Calculated outward shift of the neighbours and maximum gap near the Fermi level for point defects in crystals that contain aluminium

Here we list outward shift of the neighbours and maximum gap near the Fermi level for 10 point defects in crystals that contain aluminium. The calculations used PBE and were run in the unnamed plane-wave code.

```
crystal    crystal structure                                             defect  mean outward shift of neighbours (Å)  max. gap near the Fermi level (eV)
Al2O3                   C2/m          O vacancy (site 2 of 3), cell of 59 atoms                                  −0.1                               3.385
Sc4AlInN6               C2/m  In-on-Sc antisite (site 1 of 2), cell of 24 atoms                                   0.1                               1.291
Al3As2P                 Imm2                        P vacancy, cell of 29 atoms                                  −0.2                               0.773
Al2InN3               Cmc2_1                Al-on-In antisite, cell of 48 atoms                                  −0.2                               2.209
AlP              zinc blende                        P vacancy, cell of 53 atoms                                  −0.1                               1.131
AlCuSiSe4                I-4                Cu-on-Si antisite, cell of 35 atoms                                   0.1                               1.378
Ti2AlNi2P                R3m        Ti vacancy (10-fold site), cell of 23 atoms                                   0.0                               0.277
AlIn3P4                P-43m                 P-on-In antisite, cell of 32 atoms                                  −0.1                               0.507
Ga3AlN4                 C2/m                Ga-on-Al antisite, cell of 32 atoms                                   0.0                               0.918
Al2SbAs                  R3m                As-on-Sb antisite, cell of 28 atoms                                  −0.1                               0.514
```

In this table, the outward shift of the neighbours says little about the maximum gap near the Fermi level.